Here 8 crystals of space group R3m that contain antimony appear with their volume per atom, density and formation energy, each computed with r2SCAN using VASP. These results say nothing about whether every crystal here can actually be made. Some are known only from calculations.

```
crystal       volume per atom (Å³)  density (g/cm³)  formation energy (eV/atom)
Al5Sb2As2P                    24.9            3.728                      -0.444
Ga5Sb2As2P                    24.6            5.211                      -0.323
Ga4In3Sb2As5                  27.0            5.448                      -0.312
In5Sb2As2P                    30.5            5.427                      -0.290
Al2In3Sb3As2                  30.1            5.043                      -0.266
Ga3In2Sb5                     31.4            5.538                      -0.214
BiSb7                         32.4            6.790                       0.003
InB3Sb2P2                     18.2            5.151                       0.155
```

- BiSb7 has the highest density in the table, 6.790 g/cm³, and Al5Sb2As2P the lowest, 3.728 g/cm³.
- Crystals with a larger volume per atom mostly have a higher density as well.
- Compare Al5Sb2As2P with InB3Sb2P2: Al5Sb2As2P has the larger volume per atom (24.9 Å³ versus 18.2 Å³) but the lower density (3.728 g/cm³ versus 5.151 g/cm³).
- Density is the ratio of mean atomic mass to volume per atom. Taking the mass in u and the volume in Å³, we multiply the ratio by 1.6605 to get g/cm³.
- The series Al5Sb2As2P 3.728 g/cm³, Ga5Sb2As2P 5.211 g/cm³, In5Sb2As2P 5.427 g/cm³ replaces one element by the next heavier member of its group, and the density increases each time.
- Of the crystals, 5 contain arsenic. Their mean density is 4.971 g/cm³, compared with 5.826 g/cm³ for the rest.
- The volume per atom barely separates Al5Sb2As2P (24.9 Å³) from Ga5Sb2As2P (24.6 Å³), while the density does: 3.728 g/cm³ against 5.211 g/cm³.